The following table contains the surface energy and band gap of 8 films with (11-20) faces. None of the values are measured. They were obtained from calculations with LDA in GPAW.

| crystal | crystal structure | film | surface energy (J/m²) | band gap (eV) |
|---|---|---|---|---|
| Ga2BiAs(11-20) | R3m | 6.3 Å | 0.57 | 0.0 |
| Si2Ge2SnC(11-20) | P3m1 | 7.5 Å | 1.25 | 0.0 |
| WMoN2(11-20) | P3m1 | 4.2 Å | 2.92 | 0.0 |
| AlIr(11-20) | R-3m | 8.4 Å | 2.43 | 0.0 |
| NaNbSeS(11-20) | P-6m2 | 3.4 Å | 1.12 | 0.0 |
| ZnCdO2(11-20) | R3m | 8.3 Å | 0.90 | 0.7 |
| MgZnO2(11-20) | R-3m | 7.4 Å | 2.11 | 1.0 |
| AlP(11-20) | wurtzite | 9.6 Å | 1.00 | 1.8 |

The values of surface energy span the interval between Ga2BiAs(11-20), at 0.57 J/m², and WMoN2(11-20), at 2.92 J/m². For the crystals listed, the surface energy and the band gap appear to vary independently of each other.